Computed minimum direct gaps for crystals that contain tellurium

The table lists the minimum direct gaps of 9 crystals that contain tellurium, calculated with HSE06 in VASP 6.6.1. Structure relaxation had been done earlier with PBE+D3(BJ). No calculation was needed for the mean atomic mass, which followed from the formula.

```
crystal       structure  mean atomic mass (u)  minimum direct gap (eV)
Sc2Te3             R-3m                  94.5                     1.79
In6TeSe2S3           Cm                  89.2                     1.14
MoTeSe            P-6m2                 100.8                     1.07
ZnPbTe2           P-6m2                 131.9                     0.98
BiAsTeSe2           R3m                 113.9                     0.76
Bi2Sb2Te3Se3         Pm                 128.1                     0.44
Bi2Te2Se           R-3m                 150.4                     0.38
Sb4Te4SeS            Pm                 110.8                     0.31
BiSbTe2Se            Cm                 133.0                     0.23
```

In general, the mean atomic mass was lower where the minimum direct gap was larger. An exception appeared between ZnPbTe2 and Sb4Te4SeS. The minimum direct gap was 0.98 eV for ZnPbTe2 and 0.31 eV for Sb4Te4SeS, but the mean atomic mass was 131.9 u and 110.8 u, so the mean atomic mass of ZnPbTe2 was higher.

The mean minimum direct gap was 0.33 eV for the 3 crystals that contain antimony and 1.02 eV for all other entries. The minimum direct gap was largest for Sc2Te3, with 1.79 eV, and smallest for BiSbTe2Se, with 0.23 eV.